### Results for films with (010) faces: band gap and electron affinity

This table collects calculated values of band gap and electron affinity for 15 films with (010) faces. The calculations used r2SCAN as implemented in VASP. The crystal structures had been relaxed beforehand with a different method, PBEsol.

| crystal | crystal structure | film | band gap (eV) | electron affinity (eV) |
|---|---|---|---|---|
| Ga2In3AsP4(010) | Imm2 | 6.1 Å | 0.3 | 4.82 |
| Si2Ge3C(010) | Cm | 7.2 Å | 0.3 | 4.69 |
| Ta2O5(010) | Cmmm | 19.5 Å | 1.3 | 4.53 |
| Ge2SnTe2Se(010) | Cm | 6.3 Å | 0.5 | 4.20 |
| Ga3AsP2(010) | Imm2 | 17.5 Å | 1.1 | 4.20 |
| Sc2GeTe3Se(010) | Imm2 | 8.7 Å | 0.4 | 4.10 |
| BiSbTe4(010) | C2/m | 9.2 Å | 0.2 | 3.97 |
| MgSiP2(010) | Pna2_1 | 12.1 Å | 1.9 | 3.93 |
| Al2AsP(010) | Pmc2_1 | 20.4 Å | 1.7 | 3.93 |
| Si2Sn(010) | Imm2 | 12.3 Å, H-capped | 0.8 | 3.80 |
| AlBAsN(010) | Cm | 5.3 Å | 1.7 | 3.73 |
| CsPbI3(010) | Pnma | 4.8 Å | 3.5 | 2.72 |
| Sc3AlInN5(010) | Cm | 4.5 Å | 2.2 | 1.93 |
| LaY2ScO6(010) | – | 8 Å, Sc at the surface | 3.3 | 1.78 |
| BaSnS2(010) | P2_1/c | 6.0 Å | 2.3 | 1.69 |

Crystals with a larger band gap tend to have a smaller electron affinity. The tendency does not hold for Ta2O5(010) and BiSbTe4(010). Although the band gap is larger for Ta2O5(010), at 1.3 eV compared with 0.2 eV, its electron affinity of 4.53 eV is larger than the 3.97 eV of BiSbTe4(010). The tendency also fails for CsPbI3(010) and BaSnS2(010). The band gap is larger for CsPbI3(010) (3.5 eV) than for BaSnS2(010) (2.3 eV). The electron affinity, by contrast, is larger for CsPbI3(010) (2.72 eV) than for BaSnS2(010) (1.69 eV). The electron affinity is largest for Ga2In3AsP4(010) (4.82 eV). It is smallest for BaSnS2(010) (1.69 eV). Averaged over the 3 crystals that contain scandium, the electron affinity is 2.60 eV. For the remaining crystals the mean is 3.85 eV.